Below are 10 films that contain arsenic. For each, the table gives surface energy, band gap and ionisation energy, calculated with PBE in VASP.

| crystal | crystal structure | film | surface energy (J/m²) | band gap (eV) | ionisation energy (eV) |
|---|---|---|---|---|---|
| In3AsPN(11-20) | P3m1 | 4.0 Å | 0.3 | 1.4 | 5.276 |
| Al3In2Sb4As(11-20) | R3m | 8.9 Å | 0.4 | 0.9 | 4.827 |
| B2AsN(010) | Cm | 5.6 Å | −0.2 | 1.2 | 5.418 |
| Ga2BAs3(100) | Imm2 | 3.8 Å | 0.4 | 1.4 | 5.177 |
| InAs(110) | zinc blende | 10.9 Å | 0.5 | 0.6 | 4.848 |
| MgSiAs2(010) | Pna2_1 | 4.2 Å | 0.5 | 1.4 | 5.534 |
| Li3As(110) | Fm-3m | 15.2 Å | 0.7 | 1.1 | 3.957 |
| Al4GaSb2As3(11-20) | R3m | 8.4 Å | 0.5 | 0.9 | 5.010 |
| Al4SbAs3(010) | Cm | 10.4 Å | 0.6 | 0.7 | 5.154 |
| AlGa2As2P(100) | Imm2 | 8.0 Å | 0.7 | 1.2 | 5.210 |

Look at band gap and ionisation energy side by side. A larger band gap usually comes with a higher ionisation energy. Take Li3As(110) and Al4SbAs3(010). Li3As(110) has the larger band gap, 1.1 eV against 0.7 eV. But its ionisation energy is lower, 3.957 eV against 5.154 eV. At the top of the range is MgSiAs2(010), with the highest ionisation energy: 5.534 eV. At the bottom is Li3As(110), with 3.957 eV.